### A table of energy above the bulk, density of states near the Fermi level, mean nearest-neighbour distance and work function for single layers that contain selenium

Using rVV10 as implemented in the unnamed code, we computed the energy above the bulk, density of states near the Fermi level, mean nearest-neighbour distance and work function of 7 single layers that contain selenium, and the table shows them side by side.

| crystal | energy above the bulk (J/m²) | DOS within 0.2 eV of the Fermi level (states/eV per atom) | mean nearest-neighbour distance (Å) | work function (eV) |
|---|---|---|---|---|
| ZrTaSn2Se8 | 0.38 | 0.241 | 2.6902 | 5.62 |
| TaMoSe4 | 0.49 | 0.630 | 2.5949 | 5.53 |
| TaMo4Se10 | 0.50 | 0.469 | 2.5725 | 5.52 |
| HfTiSe4 | 0.41 | 0.222 | 2.6221 | 5.42 |
| VCrP2Se8 | 0.36 | 0.393 | 2.3095 | 5.16 |
| Ti2TaSe6 | 0.45 | 0.491 | 2.5872 | 5.15 |
| TiNbSe | 0.56 | 0.655 | 2.6989 | 4.50 |

Crystals with a higher energy above the bulk tend to have a higher density of states near the Fermi level as well. The rule does not hold for every pair. HfTiSe4 has a higher energy above the bulk than VCrP2Se8 (0.41 J/m² against 0.36 J/m²), yet a lower density of states near the Fermi level (0.222 states/eV per atom against 0.393 states/eV per atom). Of all the crystals listed, TiNbSe has the highest density of states near the Fermi level (0.655 states/eV per atom) and HfTiSe4 the lowest density of states near the Fermi level (0.222 states/eV per atom).